**Results for films that contain indium: electron affinity and surface energy**

I used GPAW with r2SCAN to calculate the electron affinity and surface energy for 19 films that contain indium. The table gives the values I obtained.

| crystal | crystal structure | film | electron affinity (eV) | surface energy (J/m²) |
|---|---|---|---|---|
| AlGaInAs3(10-10) | P6_3mc | 7.1 Å | 3.875 | 0.574 |
| In3AsP2(11-20) | P3m1 | 6.3 Å | 4.472 | 0.705 |
| In3SbP2(010) | Imm2 | 19.3 Å | 4.143 | 0.704 |
| AlInAsP(100) | Pmn2_1 | 6.1 Å | 4.662 | 0.830 |
| KInS2(11-20) | R-3m | 3.9 Å | 2.372 | 0.208 |
| AlInTl2Se4(100) | I-42m | 12.0 Å | 4.888 | 0.199 |
| GaInTe2(11-20) | R-3m | 4.3 Å | 4.699 | 0.160 |
| Al2InP3(11-20) | P3m1 | 8.0 Å | 4.070 | 0.859 |
| AlInSbP(11-20) | R3m | 8.6 Å | 3.920 | 0.635 |
| AlIn2SbAs2(100) | Imm2 | 8.5 Å | 3.830 | 0.552 |
| ScInN2(110) | P4/mmm | 4.6 Å | 3.618 | 1.093 |
| In3SbAs2(100) | I-4m2 | 8.8 Å | 3.979 | 0.504 |
| InAgSe2(11-20) | R-3m | 3.9 Å | 3.457 | 0.185 |
| NbInO4(001) | P2/c | 7.7 Å | 3.780 | 1.411 |
| Na3In2CoO6(010) | C2/m | 9.4 Å | 2.976 | 1.514 |
| RbInTe2(101) | I4/mcm | 11.3 Å | 3.211 | 0.318 |
| InSb(11-20) | wurtzite | 9.4 Å | 3.698 | 0.388 |
| In3SbAsP(010) | Cm | 8.7 Å | 3.832 | 0.529 |
| MgInBr3(001) | Pnma | 22.7 Å | 3.595 | 0.074 |

For these crystals, knowing the surface energy does not tell me much about the electron affinity.